For 11 crystals that contain gold, the formation energy and mean nearest-neighbour distance were calculated in MACE 0.3.16 with MACE-MPA-0. The results are tabulated here.

```
crystal     structure  formation energy (eV/atom)  mean nearest-neighbour distance (Å)
In2AgAu6Pd       P3m1                     -0.0848                                2.757
Cu3AuSn4        P-3m1                     -0.0675                                2.652
BaAu5          P6/mmm                     -0.3353                                2.935
Au3W            Fm-3m                      0.5377                                2.816
Au10SnBi           C2                      0.0007                                2.920
Au2Se3           Fdd2                     -0.0006                                2.520
Au6Pt6W3Mo       I4mm                      0.2895                                2.810
Cu3Au           P-6m2                      0.0667                                2.594
Cu2AuSn          Amm2                      0.0053                                2.722
KEuAl2Au2          Cm                     -0.3480                                2.821
AuHO2          Pmn2_1                     -0.4310                                1.403
```

Range of the formation energy: from -0.4310 eV/atom for AuHO2 to 0.5377 eV/atom for Au3W. No trend links the mean nearest-neighbour distance to the formation energy among the listed crystals.